Here are elastic constant C11 and elastic constant C12 for 16 crystals that contain tin. None of these are measured. They were calculated with HSE06 in the unnamed code.

\begin{tabular}{lrrr}
\hline
crystal & structure & C11 (GPa) & C12 (GPa) \\
\hline
RuSn2 & I4/mcm & 243.38 & 102 \\
CuPd2Sn & P4/mmm & 189.88 & 117 \\
ScHfSn & P4/nmm & 123.76 & 89 \\
MgSn3C4N8 & R-3m & 90.86 & 40 \\
SnO2 & I-42d & 36.26 & 0 \\
ZnSnO3 & R3c & 339.46 & 156 \\
InNiAuSn & P3m1 & 129.25 & 86 \\
Zn2SiSnO6 & R3 & 427.73 & 179 \\
AuSn & NiAs type & 103.13 & 78 \\
InAuSn & half-Heusler & 94.07 & 57 \\
IrSn & P6/mmm & 319.60 & 138 \\
Zn2Sn & antifluorite & 58.65 & 49 \\
FeSn & CsCl type & 327.05 & 93 \\
Ti3SnC & Pm-3m & 113.48 & 194 \\
CdSnO3 & R3c & 325.46 & 153 \\
InNiSn & half-Heusler & 159.96 & 60 \\
\hline
\end{tabular}

The highest elastic constant C11 in the table belongs to Zn2SiSnO6. The lowest belongs to SnO2. As a rule, a higher elastic constant C12 comes with a higher elastic constant C11. The rule is not strict. The tendency does not hold for Ti3SnC and FeSn. The elastic constant C12 is 194 GPa for Ti3SnC and 93 GPa for FeSn. The elastic constant C11 is 113.48 GPa for Ti3SnC and 327.05 GPa for FeSn, so lower for Ti3SnC. 4 crystals here contain oxygen. Their mean elastic constant C11 is 282.23 GPa. For the others, it is 162.76 GPa.